# A worked example: longitudinal speed of sound, transverse speed of sound and Poisson's ratio in crystals of two elements

Each row of the table is one of 14 crystals of two elements, and the columns give the longitudinal speed of sound, transverse speed of sound and Poisson's ratio. These values were obtained by calculation with MACE-MPA-0 in MACE.

| crystal | structure | longitudinal speed of sound (km/s) | transverse speed of sound (km/s) | Poisson's ratio |
|---|---|---|---|---|
| Ac3La | Cu3Au type | 2.6 | 1.6 | 0.2198 |
| SiSn3 | P-4m2 | 3.6 | 1.7 | 0.3683 |
| CuIr2 | I4/mcm | 4.4 | 1.7 | 0.4125 |
| CuIr | P-3m1 | 4.7 | 2.4 | 0.3239 |
| CaS2 | Immm | 5.3 | 2.6 | 0.3391 |
| AgMo3 | Pm-3n | 5.9 | 2.5 | 0.3903 |
| Mg5Al3 | Amm2 | 5.9 | 2.9 | 0.3426 |
| NiTc3 | Cu3Au type | 6.6 | 3.3 | 0.3316 |
| Fe3Co | Fm-3m | 6.6 | 3.7 | 0.2811 |
| RhRu3 | Cu3Au type | 7.1 | 4.1 | 0.2441 |
| ScS | rock salt | 7.2 | 4.1 | 0.2532 |
| AlCo | CsCl type | 7.5 | 4.3 | 0.2459 |
| V2O3 | R-3c | 7.6 | 3.6 | 0.3534 |
| TiO2 | Pbca | 8.4 | 4.3 | 0.3191 |

As a rough rule, crystals with a higher transverse speed of sound also tend to have a higher longitudinal speed of sound. The trend breaks for RhRu3 and V2O3: RhRu3 has a higher transverse speed of sound (4.1 km/s, against 3.6 km/s for V2O3), but the longitudinal speed of sound of RhRu3 is lower, at 7.1 km/s against 7.6 km/s.